Work function, surface energy and mean nearest-neighbour distance for a set of films with (110) faces

We have now completed PBEsol calculations in Quantum ESPRESSO for 8 films with (110) faces, and the table below gives the resulting work function, surface energy and mean nearest-neighbour distance for each of them.

```
crystal       crystal structure   film  work function (eV)  surface energy (J/m²)  mean nearest-neighbour distance (Å)
TiNbCN(110)              P4/mmm  4.3 Å                 3.1                    1.7                                 2.08
ZrTiN2(110)              P4/mmm  4.4 Å                 2.5                    1.5                                 2.11
ZrN(110)              rock salt  6.4 Å                 3.0                    3.0                                 2.17
ZrHfC2(110)              P4/mmm  4.6 Å                 3.1                    2.0                                 2.20
TaNiSi(110)        half-Heusler  4.0 Å                 4.5                    2.3                                 2.36
HfAlPd(110)        half-Heusler  4.3 Å                 4.0                    1.8                                 2.54
ZnSnSb2(110)              I-42d  6.7 Å                 4.7                    0.5                                 2.67
Al(110)                     fcc  8.5 Å                 4.0                    1.2                                 2.79
```

As the mean nearest-neighbour distance becomes larger, the work function generally becomes larger as well, though a few crystals may depart from this pattern. This tendency does not hold everywhere. ZrN(110) has a larger mean nearest-neighbour distance than TiNbCN(110) (2.17 Å against 2.08 Å), yet its work function of 3.0 eV is smaller than the 3.1 eV of TiNbCN(110). The largest work function in the table belongs to ZnSnSb2(110) (4.7 eV), and the smallest to ZrTiN2(110) (2.5 eV). The 3 crystals that contain zirconium have a mean work function of 2.9 eV, against 4.1 eV for the remaining ones.